Crystals of space group I-4m2: computed elastic constant C13, Poisson's ratio, Debye temperature and elastic constant C44

Using SevenNet at the SevenNet-0 level, we obtain the elastic constant C13, Poisson's ratio, Debye temperature and elastic constant C44 of 16 crystals of space group I-4m2, listed in the table.

<table>
<tr><th>crystal</th><th>C13 (GPa)</th><th>Poisson's ratio</th><th>elastic Debye temperature (K)</th><th>C44 (GPa)</th></tr>
<tr><td>Al3As2P</td><td>60.1</td><td>0.300</td><td>390.5</td><td>43.8</td></tr>
<tr><td>La2Ti3PdO10</td><td>79.3</td><td>0.301</td><td>424.7</td><td>34.5</td></tr>
<tr><td>ZrHfSiGeO8</td><td>131.8</td><td>0.312</td><td>558.7</td><td>76.7</td></tr>
<tr><td>LuTaSiGeO8</td><td>125.9</td><td>0.320</td><td>493.5</td><td>62.1</td></tr>
<tr><td>In2CuPSe2</td><td>42.2</td><td>0.325</td><td>227.4</td><td>25.0</td></tr>
<tr><td>TaInSi2O8</td><td>151.8</td><td>0.331</td><td>552.5</td><td>66.7</td></tr>
<tr><td>AlGa2P3</td><td>60.4</td><td>0.331</td><td>349.2</td><td>34.5</td></tr>
<tr><td>HfTiSiGeO8</td><td>146.2</td><td>0.333</td><td>553.6</td><td>58.0</td></tr>
<tr><td>Mg3Te2Se</td><td>32.0</td><td>0.338</td><td>209.5</td><td>17.8</td></tr>
<tr><td>Ga2CuPSe2</td><td>56.9</td><td>0.345</td><td>257.7</td><td>30.0</td></tr>
<tr><td>Mg2Zn3O5</td><td>109.5</td><td>0.350</td><td>442.2</td><td>67.1</td></tr>
<tr><td>ZrCoNiSi2</td><td>149.2</td><td>0.369</td><td>386.5</td><td>51.6</td></tr>
<tr><td>TiTaO4</td><td>101.4</td><td>0.387</td><td>339.6</td><td>31.1</td></tr>
<tr><td>Hg3Se2S</td><td>39.6</td><td>0.394</td><td>126.2</td><td>13.5</td></tr>
<tr><td>Ge5SnPb4</td><td>36.8</td><td>0.400</td><td>123.1</td><td>9.5</td></tr>
<tr><td>Mg2Cu3O5</td><td>104.7</td><td>0.413</td><td>309.2</td><td>30.5</td></tr>
</table>

The table shows a tendency for the Debye temperature to increase with the elastic constant C44. A comparison of Mg2Zn3O5 and HfTiSiGeO8 runs against this tendency. Mg2Zn3O5 has the higher elastic constant C44 of the two (67.1 GPa against 58.0 GPa), while its Debye temperature (442.2 K) is lower than that of HfTiSiGeO8 (553.6 K). Among the crystals, ZrHfSiGeO8 reaches the highest elastic constant C44 with 76.7 GPa, while Ge5SnPb4 shows the lowest elastic constant C44 with 9.5 GPa.